Using VASP 6.6.1 with r2SCAN, we calculated the formation energy and density of states near the Fermi level of 20 crystals that contain molybdenum. The table summarizes the values.

| crystal | structure | formation energy (eV/atom) | DOS within 0.2 eV of the Fermi level (states/eV per atom) |
|---|---|---|---|
| Ti2Al6Mo | C222 | -0.1708 | 0.848 |
| TaMo3CN | Cm | -0.3148 | 0.518 |
| Ti3Mo2N5 | I4/mmm | -1.2729 | 0.502 |
| Mo2O3 | R-3c | -1.9088 | 0.141 |
| Al3Mo | I4/mmm | -0.2950 | 0.664 |
| NbMoSiC | Pmm2 | -0.0848 | 0.461 |
| AlMoN2 | P-3m1 | -0.8799 | 0.274 |
| CuPtMo2 | P4mm | 0.0182 | 0.663 |
| AlRuMo2 | Heusler | 0.1691 | 1.208 |
| WMoN2 | Pmc2_1 | -0.4184 | 0.350 |
| Ti3NbMoN5 | I4mm | -1.4599 | 0.472 |
| WMo2C3 | Cm | -0.2137 | 0.182 |
| NbW2Mo | Pm | -0.0650 | 0.390 |
| Nb2Cr3Mo | R-3m | 0.1683 | 1.062 |
| TaW2MoN4 | P-3m1 | -0.5252 | 0.412 |
| Ti3Cu5Mo2 | P3m1 | 0.1992 | 0.927 |
| Cr3MoSi4 | R3 | -0.1282 | 0.884 |
| Ta2ReMoP4 | P3m1 | -0.6938 | 0.397 |
| NiMo2 | I4/mcm | 0.1013 | 0.980 |
| NbIr2Mo5 | P-4m2 | -0.1726 | 1.058 |

At the upper end of the density of states near the Fermi level values is AlRuMo2, with 1.208 states/eV per atom. At the lower end is Mo2O3, with 0.141 states/eV per atom. The formation energy and the density of states near the Fermi level mostly move in the same direction. A crystal with a higher formation energy usually also has a higher density of states near the Fermi level. One exception: WMo2C3 has a higher formation energy than Ti3Mo2N5 (-0.2137 eV/atom against -1.2729 eV/atom), while the density of states near the Fermi level of WMo2C3 is lower (0.182 states/eV per atom against 0.502 states/eV per atom). Averaged over the 4 crystals that contain tungsten, the density of states near the Fermi level is 0.334 states/eV per atom, compared with 0.691 states/eV per atom for the rest.